We calculated the volume per atom and density of 11 crystals that contain hydrogen with PBE, using the unnamed plane-wave code. The results are collected in the table. The mean atomic mass is given by the formula of each crystal and was not computed.

```
crystal  structure  volume per atom (Å³)  density (g/cm³)  mean atomic mass (u)
TiH6        P6/mmm                  4.82              2.7                     8
TiH5        P6/mmm                  5.11              2.9                     9
Al2H3         R-3m                  9.04              2.1                    11
PtH      NiAs type                  9.24             17.6                    98
InFe2H3      P-3m1                  9.38              6.8                    38
TlH5        P6/mmm                  9.41              6.2                    35
B2AsH2      P4/mmm                 10.22              3.2                    20
Ti3ZnH       Pm-3m                 13.26              5.3                    42
Li3H8        P-6m2                 15.18              0.3                     3
Mg3H      P6_3/mcm                 17.32              1.8                    18
Ga8H        I4/mmm                 17.46              5.9                    62
```

The density ranges from 0.3 g/cm³ for Li3H8 to 17.6 g/cm³ for PtH. There is a tendency for the mean atomic mass to be higher when the density is higher. The tendency does not hold for TiH6 and Mg3H. With 2.7 g/cm³ against 1.8 g/cm³, TiH6 has the higher density, but with 8 u against 18 u, its mean atomic mass is lower. Mg3H is less dense than TiH6 even though its atoms are heavier. The reason is that they take up more room, with a volume per atom of 17.32 Å³ against 4.82 Å³, and density is the mean atomic mass divided by the volume per atom.